The table contains 9 crystals of space group Amm2 that contain ruthenium. For each crystal it shows the volume per atom and density, calculated with r2SCAN in VASP.

```
crystal      volume per atom (Å³)  density (g/cm³)
V2Ru3MoSi3                 13.654            7.909
Nb2Al3CuRu4                14.312            8.523
TiAl6Ru3                   14.074            6.052
Ta2Ru3MoSi3                14.395           10.835
Hf2Ru3MoSi3                14.946           10.375
TiAlRu                     15.347            6.345
Nb2Ru3MoSi3                14.457            8.541
Ni3Pd2RuSi3                12.298            8.615
Ti2Ru3MoSi3                14.145            7.554
```

- The highest density in the table belongs to Ta2Ru3MoSi3 (10.835 g/cm³), and the lowest to TiAl6Ru3 (6.052 g/cm³).
- For these crystals, the volume per atom and the density are not related in any obvious way.
- To find the density, divide the mean atomic mass (in u) by the volume per atom (in Å³), then multiply by 1.6605. The result is in g/cm³.
- Although Nb2Al3CuRu4 and Ta2Ru3MoSi3 are almost equal in volume per atom (14.312 Å³, 14.395 Å³), they differ clearly in density (8.523 g/cm³, 10.835 g/cm³).